## Results for silicon interstitials: maximum shift of a host atom and defect formation energy

Calculations with PBEsol in GPAW were made for 8 silicon interstitials, and the maximum shift of a host atom and defect formation energy obtained from them are listed below.

```
crystal     crystal structure                             defect  max. shift of a host atom (Å)  defect formation energy (eV)
Si15Ge                   Amm2  Si interstitial, cell of 33 atoms                            0.2                           3.2
Si2Ge                   P-3m1  Si interstitial, cell of 25 atoms                            2.4                           3.0
SiGe4                    Imma  Si interstitial, cell of 31 atoms                            1.5                           3.0
Al8Si3C3                   Cm  Si interstitial, cell of 29 atoms                            2.1                           0.6
Si5Ge3                     Pm  Si interstitial, cell of 33 atoms                            0.2                           3.2
MoSi4C5                  P3m1  Si interstitial, cell of 41 atoms                            0.4                           1.7
Si5Ge2SnC4                 Cm  Si interstitial, cell of 25 atoms                            1.1                           3.2
Li15Si4                 I-43d  Si interstitial, cell of 39 atoms                            2.5                           1.2
```

Where the defect formation energy was higher, the maximum shift of a host atom was mostly smaller. One exception was the Si interstitial in Si2Ge: its defect formation energy was higher than that of the Si interstitial in MoSi4C5 (3.0 eV against 1.7 eV), yet its maximum shift of a host atom, 2.4 Å, was larger than the 0.4 Å of the Si interstitial in MoSi4C5. All defects were treated as neutral. Their energies were given for atoms exchanged with the pure elements.